Calculations with SevenNet-0+D3(BJ) in SevenNet gave the volume per atom and density listed here. The table holds 10 crystals of space group Imm2. The mean atomic mass does not depend on the method. It follows from the formula.

```
crystal    volume per atom (Å³)  mean atomic mass (u)  density (g/cm³)
Ti2SiGeO8                   9.6                 27.04            4.679
Zr2SiGeO8                  10.9                 34.26            5.230
SiGeSn2O8                  10.6                 38.84            6.113
SrCaZr2O6                  13.7                 40.61            4.924
Al2GaAsP2                  21.0                 43.43            3.437
LaLuAl2O6                  10.4                 46.38            7.380
Hf2SiGeO8                  10.6                 48.81            7.619
Cd5SeS4                    25.9                 76.93            4.930
TaNbP2                     15.6                 83.95            8.953
Ga5Sb4As                   27.4                 91.06            5.509
```

As a rule, a higher mean atomic mass comes with a larger volume per atom. The rule is not strict. The tendency does not hold for LaLuAl2O6 and Zr2SiGeO8. The mean atomic mass is 46.38 u for LaLuAl2O6 and 34.26 u for Zr2SiGeO8. The volume per atom is 10.4 Å³ for LaLuAl2O6 and 10.9 Å³ for Zr2SiGeO8, so smaller for LaLuAl2O6. A further exception is Hf2SiGeO8 compared with SrCaZr2O6. Hf2SiGeO8 has a higher mean atomic mass (48.81 u vs. 40.61 u), but its volume per atom is smaller (10.6 Å³ vs. 13.7 Å³). 6 crystals here contain oxygen. Their mean volume per atom is 11.0 Å³. For the others, it is 22.5 Å³.